### A table of band gap and mean nearest-neighbour distance for sheets that contain tin

Here are 15 sheets that contain tin, each with its band gap and mean nearest-neighbour distance as calculated with r2SCAN+rVV10 in the unnamed code.

| crystal | form | band gap (eV) | mean nearest-neighbour distance (Å) |
|---|---|---|---|
| SnPbTeSe2 | 2 layers | 0.00 | 2.8395 |
| CuSn3O4 | 2 layers | 0.00 | 2.0492 |
| GeSnSe2 | single layer | 1.36 | 2.5837 |
| Ge2Sn2TeSe3 | single layer | 1.19 | 2.6275 |
| ZrTiSnSe6 | 2 layers | 0.38 | 2.6059 |
| SnSeS | 2 layers | 1.11 | 2.6272 |
| TiVSnS6 | single layer | 0.00 | 2.3961 |
| Ge2Sn2Te3Se | single layer | 1.02 | 2.7120 |
| BaSnO2 | single layer | 1.28 | 2.2246 |
| SnPb3O4 | single layer | 2.93 | 2.2419 |
| TiSnS4 | 2 layers | 0.27 | 2.4685 |
| GeSnTe2 | single layer | 0.98 | 2.7899 |
| SnTe | single layer | 0.94 | 2.8948 |
| Sn3Se3S | 2 layers | 0.31 | 2.6497 |
| GeSnTeSe | single layer | 1.11 | 2.6617 |

Knowing the mean nearest-neighbour distance of a crystal in this table says little about its band gap. By mean nearest-neighbour distance, SnTe comes out on top with 2.8948 Å and CuSn3O4 at the bottom with 2.0492 Å. The mean nearest-neighbour distance of BaSnO2 (2.2246 Å) is close to that of SnPb3O4 (2.2419 Å). Their band gap, however, differs clearly, at 1.28 eV against 2.93 eV.